Below are 9 crystals that contain zinc with their band gaps. We computed them with PBEsol, using GPAW. All crystal structures had been relaxed with r2SCAN before these calculations. The mean atomic mass is not a calculated result. It follows from the formula.

\begin{tabular}{lrrr}
\hline
crystal & structure & mean atomic mass (u) & band gap (eV) \\
\hline
ZnCu2GeTe4 & Aem2 & 96.9 & 0.000 \\
ZnS & P3m1 & 48.7 & 2.015 \\
ZnCdO2 & P4/mmm & 52.4 & 0.000 \\
Li3Zn2 & R-3m & 30.3 & 0.000 \\
ZnSnN2 & Pna2\_1 & 53.0 & 0.159 \\
ZnSnN2 & P3m1 & 53.0 & 0.000 \\
ZnCdHgTe3 & Cm & 126.9 & 0.204 \\
MgZnTe2 & P3m1 & 86.2 & 1.247 \\
Zn3CoF8 & C2/m & 33.9 & 0.485 \\
\hline
\end{tabular}

We see no clear link between the band gap and the mean atomic mass here.

PBEsol usually gives band gaps smaller than those measured.